I ran PBE calculations in CP2K 2026.2 for 6 point defects in crystals that contain tantalum. The table gives their maximum atomic spin moment and maximum gap near the Fermi level. Before these calculations, the structures were relaxed with LDA.

```
crystal    crystal structure                                            defect  max. spin moment of an atom (μB)  max. gap near the Fermi level (eV)
LaYTa2O8                  C2  Y-on-Ta antisite (site 2 of 2), cell of 24 atoms                             0.537                                3.59
Rb3TaO8                I-42m                         F-doped, cell of 24 atoms                             0.316                                2.73
LaTaO4                Cmc2_1                      La vacancy, cell of 23 atoms                             0.460                                2.65
Cs2RbTaO8              I-42m                        As-doped, cell of 24 atoms                             0.843                                1.65
TaNb2VO10                 Pm                                              5% N                             0.680                                0.66
Ta2O5                   Cmmm                                             20% N                             0.768                                0.64
```

- As-doped Cs2RbTaO8 has the largest maximum atomic spin moment in the table, at 0.843 μB. F-doped Rb3TaO8 has the smallest, at 0.316 μB.
- Maximum atomic spin moment and maximum gap near the Fermi level mostly move in opposite directions. Where the maximum atomic spin moment is larger, the maximum gap near the Fermi level is usually smaller.
- The Y-on-Ta antisite in LaYTa2O8 and F-doped Rb3TaO8 go against this. The Y-on-Ta antisite in LaYTa2O8 has the larger maximum atomic spin moment, 0.537 μB against 0.316 μB. Yet its maximum gap near the Fermi level is larger, 3.59 eV against 2.73 eV.